**Crystals that contain iron: density and mean nearest-neighbour distance**

Listed here are 11 crystals that contain iron with their density and mean nearest-neighbour distance, calculated with EAM in LAMMPS. The mean atomic mass needs no calculation. It follows from the formula.

| crystal | mean atomic mass (u) | density (g/cm³) | mean nearest-neighbour distance (Å) |
|---|---|---|---|
| FePt2Mo (Pmmm) | 135.49 | 15.77 | 2.658 |
| FeCuPt2 (P4/mmm) | 127.39 | 16.48 | 2.617 |
| Fe3NiAu4 (P2/m) | 126.76 | 14.94 | 2.651 |
| FeCoPt2 (R-3m) | 126.23 | 16.40 | 2.612 |
| FeCo2Pd5 (Pm) | 88.23 | 10.78 | 2.605 |
| FeCo3Ni3Pt (P4mm) | 75.48 | 11.05 | 2.493 |
| Fe8Co4NiPd3 (Pmm2) | 66.28 | 9.00 | 2.531 |
| TiFe2Mo (P4/mmm) | 63.88 | 7.70 | 2.605 |
| FeNi (Fmmm) | 57.27 | 8.43 | 2.500 |
| Fe4Co (R-3m) | 56.46 | 8.09 | 2.463 |
| AlFeNi6 (P4/mmm) | 54.37 | 7.86 | 2.490 |

At 2.658 Å, the mean nearest-neighbour distance of FePt2Mo is the largest in the set. The mean nearest-neighbour distance of Fe4Co is the smallest, at 2.463 Å. Where the mean atomic mass is higher, the mean nearest-neighbour distance is usually larger too. FeCo3Ni3Pt and TiFe2Mo go against this tendency. The mean atomic mass of FeCo3Ni3Pt is higher (75.48 u against 63.88 u), yet its mean nearest-neighbour distance is smaller (2.493 Å against 2.605 Å).